Crystals that contain platinum and their calculated degree of spin polarisation near the Fermi level, density of states near the Fermi level and maximum atomic spin moment

AM05 calculations with VASP were performed for 9 crystals that contain platinum, and the resulting degree of spin polarisation near the Fermi level, density of states near the Fermi level and maximum atomic spin moment are given in the table. Prior to these calculations, all structures were relaxed with PBEsol. The values of the mean atomic mass are derived from the composition alone and are not results of the calculations.

| crystal | mean atomic mass (u) | degree of spin polarisation (%) | DOS within 0.2 eV of the Fermi level (states/eV per atom) | max. spin moment of an atom (μB) |
|---|---|---|---|---|
| Fe3Co4Pt (Cmmm) | 74.8 | 50 | 0.683 | 2.74 |
| Fe2Co3Ni2Pt (Pmmm) | 75.1 | 55 | 0.825 | 2.79 |
| CoPtB (Ima2) | 88.3 | 36 | 0.873 | 0.57 |
| MnFeNiPt (Cmmm) | 91.1 | 1 | 1.301 | 3.00 |
| FeNi2Pt (Pmma) | 92.1 | 57 | 0.812 | 2.96 |
| Mn2PtMo (F-43m) | 100.2 | 10 | 1.141 | 3.12 |
| MnFePdPt (Cmmm) | 103.1 | 44 | 0.993 | 3.49 |
| Co3Pt2 (P-3m1) | 113.4 | 39 | 0.988 | 1.83 |
| Fe4CoPt5 (P4/mmm) | 125.8 | 45 | 0.778 | 2.84 |

Among the crystals listed, MnFeNiPt exhibits the highest density of states near the Fermi level, at 1.301 states/eV per atom, while Fe3Co4Pt exhibits the lowest, at 0.683 states/eV per atom. Crystals with a higher density of states near the Fermi level tend to show a lower degree of spin polarisation near the Fermi level.

An exception is provided by Fe2Co3Ni2Pt and Fe4CoPt5: Fe2Co3Ni2Pt has the higher density of states near the Fermi level (0.825 states/eV per atom against 0.778 states/eV per atom), yet its degree of spin polarisation near the Fermi level is higher (55 % against 45 %). When the crystals are divided according to whether they contain manganese, mean densities of states near the Fermi level of 1.145 states/eV per atom (for the 3 that do) and 0.827 states/eV per atom (for the others) are obtained. The synthesisability of these crystals is not addressed by calculations of this type, and a number of them are purely hypothetical.